Computed mean nearest-neighbour distance and density in crystals of space group P-62m

Below are 11 crystals of space group P-62m. Their mean nearest-neighbour distance and density come from r2SCAN calculations run in the unnamed code.

| crystal | mean nearest-neighbour distance (Å) | density (g/cm³) |
|---|---|---|
| Ba2H3NO6 | 1.3650 | 4.05 |
| LaInPt | 2.9564 | 10.35 |
| Mg2Be9Ga | 2.3041 | 2.47 |
| MgGaAu | 2.7319 | 9.24 |
| ZrTi5 | 2.9103 | 4.99 |
| Sn | 3.2194 | 7.29 |
| Ta6Si2Ge | 2.6287 | 13.60 |
| Cs5AgTe3 | 3.3605 | 3.87 |
| Lu8Te | 3.2084 | 9.91 |
| ThGaIr | 2.8026 | 13.31 |
| HfRuSi | 2.5595 | 10.98 |

Sorted by mean nearest-neighbour distance, the crystals show no clear pattern in their densities. For LaInPt the mean nearest-neighbour distance is 2.9564 Å and the density 10.35 g/cm³. For ZrTi5 the mean nearest-neighbour distance is about the same, 2.9103 Å, but the density is 4.99 g/cm³.